## Crystals that contain lead compared by mean nearest-neighbour distance and density

For 12 crystals that contain lead, mean nearest-neighbour distance and density were computed using PET-MAD-S 1.6+D3(BJ) in UPET, and the results are collected below. No calculation lies behind the mean atomic mass. It is fixed by the composition in the formula.

| crystal | mean nearest-neighbour distance (Å) | density (g/cm³) | mean atomic mass (u) |
|---|---|---|---|
| CsPbI3 (P4/mbm) | 3.3276 | 4.983 | 144.16 |
| CaPb3I8 (P-3m1) | 3.1784 | 5.533 | 139.74 |
| Cs2SnPbICl5 (Pmmm) | 3.0209 | 3.966 | 89.59 |
| Cs2CdPbCl6 (P4/mmm) | 2.8725 | 4.099 | 79.81 |
| MgSnPbBr6 (P312) | 2.7651 | 4.855 | 92.18 |
| SnPbBiP (R3m) | 2.6684 | 6.297 | 141.47 |
| Cd4Pb2TeS5 (P3m1) | 2.6256 | 5.472 | 96.00 |
| Ba2SnPbO6 (Fm-3m) | 2.2445 | 7.779 | 69.66 |
| TiPbSO2 (P4/mmm) | 2.2245 | 7.023 | 63.83 |
| PbZrO3 (I4/mcm) | 2.2003 | 8.219 | 69.28 |
| TiSnPb2O6 (P4/mmm) | 2.1297 | 8.795 | 67.70 |
| ZrTiPb2O6 (Imm2) | 2.0288 | 8.066 | 64.95 |

The density ranges from 3.966 g/cm³ for Cs2SnPbICl5 to 8.795 g/cm³ for TiSnPb2O6. The density mostly runs against the mean nearest-neighbour distance here, with some exceptions. Compare CaPb3I8 with MgSnPbBr6. The mean nearest-neighbour distance of CaPb3I8 is 3.1784 Å, that of MgSnPbBr6 2.7651 Å, and yet the density of CaPb3I8 (5.533 g/cm³) is higher than that of MgSnPbBr6 (4.855 g/cm³). Averaged over the 5 crystals that contain oxygen, the density is 7.976 g/cm³, against 5.029 g/cm³ for the rest.

Calculations of this kind do not show whether all of these crystals can be made. Some exist only on paper.